Calculated mean nearest-neighbour distance, surface energy, work function and density of states near the Fermi level for films with (110) faces

The table lists 8 films with (110) faces together with their mean nearest-neighbour distance, surface energy, work function and density of states near the Fermi level. All values were calculated with PBE in GPAW.

```
crystal       crystal structure    film  mean nearest-neighbour distance (Å)  surface energy (J/m²)  work function (eV)  DOS within 0.2 eV of the Fermi level (states/eV per atom)
CoNiMo2(110)               Pmmm   6.5 Å                                 2.57                  2.498                 4.9                                                        1.3
Fe(110)                     bcc  22.0 Å                                 2.46                  2.487                 4.8                                                        1.0
V2BC(110)                P4/mmm   4.2 Å                                 2.07                  1.704                 4.5                                                        0.6
TiRu(110)             CsCl type   4.4 Å                                 2.53                  2.349                 4.4                                                        0.8
ZrCdCu2(110)            Heusler   4.5 Å                                 2.75                  1.283                 4.2                                                        0.8
MoSi2(110)               I4/mmm   9.1 Å                                 2.55                  2.137                 4.2                                                        0.4
LiAg2Ge(110)            Heusler   6.8 Å                                 2.75                  0.700                 4.2                                                        0.4
TaNbC2(110)              P4/mmm  11.2 Å                                 2.18                  1.527                 3.6                                                        0.4
```

- The largest work function in this set belongs to CoNiMo2(110), and the smallest work function belongs to TaNbC2(110). Their values are 4.9 eV and 3.6 eV.
- On the whole, a larger work function goes with a higher density of states near the Fermi level in this table. A few crystals may not follow this.
- The tendency does not hold everywhere. Take V2BC(110) and ZrCdCu2(110). The work function of V2BC(110) is 4.5 eV and that of ZrCdCu2(110) is 4.2 eV, so V2BC(110) has the larger work function. Even so, the density of states near the Fermi level of V2BC(110) is lower than that of ZrCdCu2(110), 0.6 states/eV per atom compared with 0.8 states/eV per atom.